Listed below are the elastic constant C12 and net spin moment per atom of 8 crystals that contain europium, as calculated with PBE in the unnamed plane-wave code.

\begin{tabular}{lrr}
\hline
crystal & C12 (GPa) & net moment per atom (μB) \\
\hline
CaEu (WC type) & 15 & 3.76 \\
Eu3Te2S (P-3m1) & 17 & 3.50 \\
Eu2TeS (P4/mmm) & 36 & 3.49 \\
SrEu3O4 (Pm-3m) & 45 & 2.62 \\
BaEu3O4 (Pm-3m) & 46 & 2.62 \\
EuO (rock salt) & 46 & 3.48 \\
Eu3CoO4 (Pm-3m) & 57 & 2.76 \\
Eu3CdO4 (Pm-3m) & 58 & 2.57 \\
\hline
\end{tabular}

The elastic constant C12 and the net spin moment per atom tend to move in opposite directions: where the elastic constant C12 is higher, the net spin moment per atom is usually smaller. An exception: EuO has an elastic constant C12 of 46 GPa and SrEu3O4 one of 45 GPa, so the elastic constant C12 of EuO is higher. Even so, the net spin moment per atom of EuO (3.48 μB) is larger than that of SrEu3O4 (2.62 μB). The largest net spin moment per atom in the table belongs to CaEu, with 3.76 μB, and the smallest to Eu3CdO4, with 2.57 μB.